Crystals of space group P-6m2: minimum direct gap, maximum zone-centre phonon frequency without LO shift and volume per atom

This table holds minimum direct gap, maximum zone-centre phonon frequency without LO shift and volume per atom for 11 crystals of space group P-6m2, each obtained from PBE+D3(BJ) calculations run in the unnamed plane-wave code.

| crystal | minimum direct gap (eV) | max. phonon at Γ, no LO shift (cm⁻¹) | volume per atom (Å³) |
|---|---|---|---|
| InTe | 0.22 | 202 | 35.18 |
| InSe | 0.29 | 223 | 29.30 |
| B4PN3 | 0.31 | 1660 | 10.61 |
| InS | 0.72 | 288 | 26.22 |
| WTeSe | 0.73 | 293 | 21.96 |
| Mo2Se3S | 0.90 | 433 | 19.10 |
| YPbPI2 | 0.95 | 346 | 41.55 |
| W2Se3S | 1.03 | 413 | 19.21 |
| WMo3Se8 | 1.37 | 350 | 19.76 |
| W3MoS8 | 1.50 | 467 | 17.40 |
| Al2GaBN4 | 1.80 | 966 | 12.02 |

Where the maximum zone-centre phonon frequency without LO shift is higher, the volume per atom is usually smaller. Counterexample: YPbPI2, maximum zone-centre phonon frequency without LO shift 346 cm⁻¹, volume per atom 41.55 Å³, against InSe, maximum zone-centre phonon frequency without LO shift 223 cm⁻¹, volume per atom 29.30 Å³. The maximum zone-centre phonon frequency without LO shift is higher for YPbPI2, the volume per atom larger. Replacing one element by its heavier group neighbours raises the volume per atom each time: InS 26.22 Å³, InSe 29.30 Å³, InTe 35.18 Å³. Mean volume per atom: 30.23 Å³ for the 3 entries that contain indium, 20.20 Å³ for the rest. YPbPI2 and WMo3Se8 have nearly the same maximum zone-centre phonon frequency without LO shift, 346 cm⁻¹ and 350 cm⁻¹, but clearly different volumes per atom, 41.55 Å³ and 19.76 Å³.